### Crystals that contain cadmium: mean nearest-neighbour distance, longitudinal speed of sound and shear modulus

Calculations with MACE-MPA-0 in MACE 0.3.16 gave the mean nearest-neighbour distance, longitudinal speed of sound and shear modulus of the 9 crystals that contain cadmium listed here. Unlike the other columns, the mean atomic mass was obtained from the formula alone. It was not shown by calculations of this kind that all of these crystals can be made, and some exist only on paper.

\begin{tabular}{lrrrrr}
\hline
crystal & structure & mean atomic mass (u) & mean nearest-neighbour distance (Å) & longitudinal speed of sound (km/s) & shear modulus (GPa) \\
\hline
Li6CdCl8 & Fm-3m & 29 & 2.6163 & 4.7 & 17.9 \\
MgCdGe2O6 & R3 & 38 & 1.9505 & 6.6 & 72.8 \\
ScAl2InCd2O8 & Pm & 40 & 2.0022 & 6.1 & 41.5 \\
Ga2CdO4 & R3m & 45 & 1.9706 & 5.3 & 37.2 \\
YNbCd2O6 & Cc & 50 & 2.0749 & 3.8 & 11.8 \\
ZnCdO2 & P4/mmm & 52 & 2.2876 & 5.5 & 52.6 \\
HfCdCu2O4 & C2/m & 60 & 1.9271 & 4.5 & 27.5 \\
Zn3Cd5S8 & Cm & 63 & 2.4413 & 4.3 & 20.4 \\
Mn3Cd2Re3Ge4 & Cmmm & 103 & 2.5910 & 4.4 & 56.5 \\
\hline
\end{tabular}

Crystals with a higher longitudinal speed of sound mostly had a higher shear modulus as well. Ga2CdO4 and Mn3Cd2Re3Ge4 did not follow this tendency. Ga2CdO4 had the higher longitudinal speed of sound of the two (5.3 km/s against 4.4 km/s), but its shear modulus of 37.2 GPa was lower than the 56.5 GPa of Mn3Cd2Re3Ge4. The calculated longitudinal speed of sound was highest for MgCdGe2O6 (6.6 km/s) and lowest for YNbCd2O6 (3.8 km/s).